Elastic constant C12, lattice parameter a and elastic constant C44 calculated for crystals of space group Im-3m

The table below lists the elastic constant C12, lattice parameter a and elastic constant C44 of 15 crystals of space group Im-3m. All values were calculated with EAM in LAMMPS 22 Jul 2025.

| crystal | C12 (GPa) | a (Å) | C44 (GPa) |
|---|---|---|---|
| Au7W | 169 | 6.52 | 61.49 |
| Ta7Ag | 139 | 6.62 | 81.93 |
| Ta7W | 168 | 6.56 | 91.96 |
| Ta3Mo5 | 177 | 6.40 | 103.70 |
| Fe5Mo3 | 159 | 5.94 | 109.70 |
| Ta5W3 | 183 | 6.49 | 110.58 |
| Ti5W3 | 167 | 6.46 | 111.47 |
| FeMo7 | 153 | 6.24 | 113.01 |
| Fe4Co3Pd | 167 | 5.74 | 118.67 |
| Fe4Co3Ni | 159 | 5.67 | 122.66 |
| TaAg4W3 | 225 | 6.45 | 123.69 |
| Fe7Pt | 173 | 5.69 | 127.89 |
| Fe4Co3Pt | 197 | 5.67 | 133.83 |
| Fe5W3 | 211 | 5.92 | 137.58 |
| TaW7 | 202 | 6.36 | 150.00 |

Crystals with a higher elastic constant C44 tended to have a smaller lattice parameter a. This did not hold for TaW7 and Fe4Co3Ni. The elastic constant C44 of TaW7 was higher, 150.00 GPa against 122.66 GPa, yet its lattice parameter a was larger, 6.36 Å against 5.67 Å.